Bulk modulus, formation energy and transverse speed of sound for a set of crystals that contain platinum: calculated values

For 6 crystals that contain platinum, the bulk modulus, formation energy and transverse speed of sound were calculated with PBEsol using Quantum ESPRESSO 7.5. The results are collected in the following table.

| crystal | structure | bulk modulus (GPa) | formation energy (eV/atom) | transverse speed of sound (km/s) |
|---|---|---|---|---|
| Au3Pt | Cu3Au type | 202 | 0.0355 | 1.16 |
| AuPt3 | Cu3Au type | 261 | 0.0557 | 1.76 |
| NbTlPt | half-Heusler | 163 | -0.1286 | 2.02 |
| TiPtGe | half-Heusler | 168 | -0.8956 | 2.53 |
| PtMo3 | Pm-3n | 292 | -0.1350 | 2.70 |
| TiPtSi | Pnma | 207 | -1.0798 | 3.19 |

A higher formation energy mostly goes together with a lower transverse speed of sound in this table. The tendency does not hold for AuPt3 and Au3Pt: with 0.0557 eV/atom the formation energy of AuPt3 is higher than the 0.0355 eV/atom of Au3Pt, while the transverse speed of sound of AuPt3, 1.76 km/s, is higher than that of Au3Pt, 1.16 km/s. Of the crystals in the table, AuPt3 has the highest formation energy at 0.0557 eV/atom, and TiPtSi the lowest at -1.0798 eV/atom.